Mean nearest-neighbour distance, effective hole mass, density and minimum direct gap of crystals that contain nitrogen

All values in the following table come from PBEsol calculations in VASP 6.6.1 and give the mean nearest-neighbour distance, effective hole mass, density and minimum direct gap of 9 crystals that contain nitrogen.

| crystal | structure | mean nearest-neighbour distance (Å) | hole mass (mₑ) | density (g/cm³) | minimum direct gap (eV) |
|---|---|---|---|---|---|
| Nb3N5 | Cmcm | 1.98 | 0.551 | 5.727 | 1.001 |
| YSc2Al3N6 | C2 | 2.08 | 0.419 | 4.572 | 1.619 |
| Zn2SiGeN4 | P2_1 | 1.84 | 0.780 | 5.532 | 2.675 |
| Sc3Al5N8 | Cm | 1.92 | 2.857 | 3.385 | 3.365 |
| TaInN2O | C2/m | 2.06 | 0.382 | 9.317 | 0.663 |
| YSc2InN4 | P2/m | 2.27 | 0.397 | 5.890 | 0.693 |
| Li2ZrN2 | P-3m1 | 2.11 | 0.498 | 4.428 | 2.360 |
| Al2GaBN4 | Cm | 1.74 | 0.796 | 4.157 | 3.389 |
| ScAlGa2N4 | P-42m | 1.94 | 1.605 | 4.689 | 2.885 |

The largest minimum direct gap in the table belongs to Al2GaBN4 (3.389 eV), and the smallest to TaInN2O (0.663 eV). Sorting the table by minimum direct gap shows the effective hole mass mostly rising with it, so crystals with a larger minimum direct gap usually have a larger effective hole mass.

One exception to this is YSc2Al3N6, which has a larger minimum direct gap than Nb3N5 (1.619 eV against 1.001 eV), yet its effective hole mass of 0.419 mₑ is smaller than the 0.551 mₑ of Nb3N5. If we separate out the 4 crystals that contain aluminium, their mean minimum direct gap is 2.814 eV, against 1.478 eV for the remainder of the table.